**Calculated c-axis Drude plasma energy and basal-plane product of resistivity and mean free path for crystals that contain calcium**

For 6 crystals that contain calcium, c-axis Drude plasma energy and basal-plane product of resistivity and mean free path were computed using PBEsol in GPAW, and the results are collected below. No calculation lies behind the mean atomic mass. It is fixed by the composition in the formula.

```
crystal   structure  c-axis Drude plasma energy (eV)  mean atomic mass (u)  basal-plane product of resistivity and mean free path (×10⁻¹⁶ Ω m²)
CaGe2          R-3m                             2.75                  61.8                                                                61.95
CaAl2Si2      P-3m1                             1.81                  30.0                                                                45.13
CaSi2          R-3m                             2.91                  32.1                                                                40.28
CaSi2      I4_1/amd                             3.14                  32.1                                                                18.66
CaLa         P4/mmm                             3.42                  89.5                                                                11.76
CaGa2          R-3m                             4.03                  59.8                                                                10.65
```

Of all entries, CaGe2 has the largest basal-plane product of resistivity and mean free path (61.95 ×10⁻¹⁶ Ω m²) and CaGa2 the smallest (10.65 ×10⁻¹⁶ Ω m²). Broadly, where the basal-plane product of resistivity and mean free path is larger, the c-axis Drude plasma energy is lower. Compare CaGe2 with CaAl2Si2. The basal-plane product of resistivity and mean free path of CaGe2 is 61.95 ×10⁻¹⁶ Ω m², that of CaAl2Si2 45.13 ×10⁻¹⁶ Ω m², and yet the c-axis Drude plasma energy of CaGe2 (2.75 eV) is higher than that of CaAl2Si2 (1.81 eV).